For 16 crystals that contain barium, band gap, formation energy and volume per atom were calculated with PBE+D4, using CP2K 2026.2. The results are collected below.

| crystal | band gap (eV) | formation energy (eV/atom) | volume per atom (Å³) |
|---|---|---|---|
| BaInIO2 (Cmcm) | 2.19 | -1.944 | 26.060 |
| BaCl2 (P-62m) | 4.70 | -2.783 | 29.877 |
| BaCa2BiN (P4/mmm) | 0.00 | -0.868 | 27.739 |
| K5Ba2Sb3 (I4/mmm) | 0.59 | -0.519 | 44.736 |
| Ba2CaBiN (P4/mmm) | 0.00 | -0.823 | 31.370 |
| Ba6Bi2PN (P-3m1) | 0.35 | -0.840 | 38.619 |
| BaBiIO2 (Cmcm) | 2.87 | -1.980 | 25.704 |
| Ba6Bi2PN (P-6m2) | 0.34 | -0.845 | 38.368 |
| Ba2SrCl6 (P-62m) | 4.52 | -2.755 | 28.218 |
| Ba3BiN (Pm-3m) | 0.00 | -0.800 | 34.833 |
| Ba3BiN (P6_3/mmc) | 0.56 | -0.868 | 34.866 |
| BaSr2Cl6 (P-6) | 4.72 | -2.724 | 26.905 |
| BaNaIn3P4 (P-43m) | 0.00 | -0.217 | 29.230 |
| BaMgSe2 (R-3m) | 1.70 | -1.560 | 27.419 |
| K5BaSrSb3 (I-4m2) | 0.52 | -0.521 | 43.440 |
| Ba3BiP (P6_3/mmc) | 0.00 | -0.863 | 41.522 |

The formation energy ranges from -2.783 eV/atom for BaCl2 to -0.217 eV/atom for BaNaIn3P4. Band gap and formation energy mostly change in opposite directions, with larger band gaps going along with lower formation energies.

The trend does not always hold. K5Ba2Sb3 has a larger band gap than BaCa2BiN (0.59 eV against 0.00 eV), yet its formation energy is higher: -0.519 eV/atom compared with -0.868 eV/atom. The mean formation energy is -2.754 eV/atom among the 3 crystals that contain chlorine and -0.973 eV/atom among the others.